For 11 crystals with the wurtzite structure, the table gives the lattice thermal conductivity at 300 K, elastic constant C44, elastic constant C12 and entropy at 298 K as calculated with PET-OMAD-S in UPET.

| crystal | lattice thermal conductivity at 300 K (W/(m K)) | C44 (GPa) | C12 (GPa) | entropy at 298 K (J/(K·mol of atoms)) |
|---|---|---|---|---|
| BP | 433.18 | 117.6 | 80.84 | 11 |
| BN | 671.18 | 313.9 | 163.54 | 4 |
| SiC | 476.03 | 155.6 | 112.75 | 9 |
| CdS | 14.71 | 14.5 | 52.23 | 37 |
| CdSe | 7.68 | 12.4 | 44.69 | 44 |
| AlAs | 57.15 | 29.5 | 52.91 | 28 |
| ZnTe | 17.14 | 19.9 | 36.81 | 41 |
| BeTe | 71.24 | 34.6 | 36.31 | 26 |
| MgTe | 8.48 | 10.2 | 30.96 | 39 |
| AlP | 73.19 | 33.4 | 60.20 | 22 |
| BeO | 346.58 | 121.8 | 125.42 | 7 |

In most cases, where the lattice thermal conductivity at 300 K is higher, the elastic constant C44 is higher too. BP and BeO go against this tendency: BP has the higher lattice thermal conductivity at 300 K of the two (433.18 W/(m K) against 346.58 W/(m K)), yet its elastic constant C44, 117.6 GPa, is lower than that of BeO, 121.8 GPa.

Of the crystals in the table, BN has the highest lattice thermal conductivity at 300 K, 671.18 W/(m K), and CdSe the lowest lattice thermal conductivity at 300 K, 7.68 W/(m K). The 3 crystals that contain tellurium have a mean lattice thermal conductivity at 300 K of 32.29 W/(m K), the others one of 259.96 W/(m K).